## C-axis Drude plasma energy, density of states near the Fermi level and basal-plane product of resistivity and mean free path for a set of crystals of space group P4/nmm

The table lists the c-axis Drude plasma energy, density of states near the Fermi level and basal-plane product of resistivity and mean free path of 7 crystals of space group P4/nmm, calculated with r2SCAN in VASP. The formula alone fixes the mean atomic mass, so it is not a result of the calculations.

```
crystal  c-axis Drude plasma energy (eV)  mean atomic mass (u)  DOS within 0.2 eV of the Fermi level (states/eV per atom)  basal-plane product of resistivity and mean free path (×10⁻¹⁶ Ω m²)
CaGaN                                1.9                  41.3                                                       0.14                                                                 18.6
GaAu                                 6.8                 133.3                                                       0.28                                                                 11.9
MgAu                                 7.1                 110.6                                                       0.34                                                                  9.1
NbAlC                                4.8                  44.0                                                       0.45                                                                  7.8
TiAu                                 3.0                 122.4                                                       0.50                                                                 11.2
TaRuN                                1.9                  98.7                                                       0.58                                                                  8.2
RuWN                                 3.6                  99.6                                                       0.68                                                                  5.8
```

RuWN has the highest density of states near the Fermi level in the table, 0.68 states/eV per atom. CaGaN has the lowest density of states near the Fermi level, 0.14 states/eV per atom. Where the basal-plane product of resistivity and mean free path is larger, the density of states near the Fermi level tends to be lower. TiAu breaks this tendency: its basal-plane product of resistivity and mean free path is larger than that of MgAu (11.2 ×10⁻¹⁶ Ω m² against 9.1 ×10⁻¹⁶ Ω m²), yet its density of states near the Fermi level is higher (0.50 states/eV per atom against 0.34 states/eV per atom).